## Calculated density, volume per atom and effective electron mass for crystals of four elements

This table gives 14 crystals of four elements with their density, volume per atom and effective electron mass, calculated in VASP 6.6.1 with HSE06. Mean atomic mass is not a calculated result. It follows from the formula.

| crystal | structure | mean atomic mass (u) | density (g/cm³) | volume per atom (Å³) | electron mass (mₑ) |
|---|---|---|---|---|---|
| LiMg2GaS4 | I-42m | 31.7 | 2.46 | 21.4 | 0.30 |
| Mg2AlAgS4 | I-42m | 39.0 | 2.94 | 22.0 | 0.25 |
| Zn4SiSn3P8 | C2 | 55.8 | 4.26 | 21.8 | 0.38 |
| Li8SnPbO8 | Amm2 | 28.3 | 4.40 | 10.7 | 0.58 |
| Ti2SiGeO8 | I-4m2 | 27.0 | 4.49 | 10.0 | 3.04 |
| SrCaTi2O6 | I-42m | 31.9 | 4.61 | 11.5 | 0.74 |
| Li2HgSiSe4 | I-42m | 69.8 | 4.84 | 24.0 | 0.19 |
| LiAlCd2Te4 | I-42m | 96.1 | 4.89 | 32.6 | 0.16 |
| ZnAlSeN | R3m | 46.3 | 4.94 | 15.6 | 0.14 |
| Cd2CuAg3I8 | C2 | 116.2 | 5.03 | 38.4 | 0.28 |
| Be2SiSnSb4 | I-4 | 81.5 | 5.19 | 26.1 | 0.25 |
| AlAg2BSe4 | I-4 | 71.2 | 5.40 | 21.9 | 0.16 |
| AlCuHg2Se4 | I-4 | 100.9 | 6.60 | 25.4 | 0.08 |
| Hf2SiGeO8 | I-4m2 | 48.8 | 7.32 | 11.1 | 0.56 |

The largest effective electron mass belongs to Ti2SiGeO8 (3.04 mₑ), the smallest effective electron mass to AlCuHg2Se4 (0.08 mₑ). Mean atomic mass tends to be lower where effective electron mass is larger. Compare Cd2CuAg3I8 and ZnAlSeN. Cd2CuAg3I8 has a larger effective electron mass (0.28 mₑ vs 0.14 mₑ), but its mean atomic mass is higher: 116.2 u vs 46.3 u. The same holds for Zn4SiSn3P8 and Mg2AlAgS4, with 0.38 mₑ and 0.25 mₑ for effective electron mass, and 55.8 u and 39.0 u for mean atomic mass. So Zn4SiSn3P8 combines the larger effective electron mass with the higher mean atomic mass. Mean effective electron mass: 1.23 mₑ for the 4 crystals that contain oxygen, 0.22 mₑ for the others.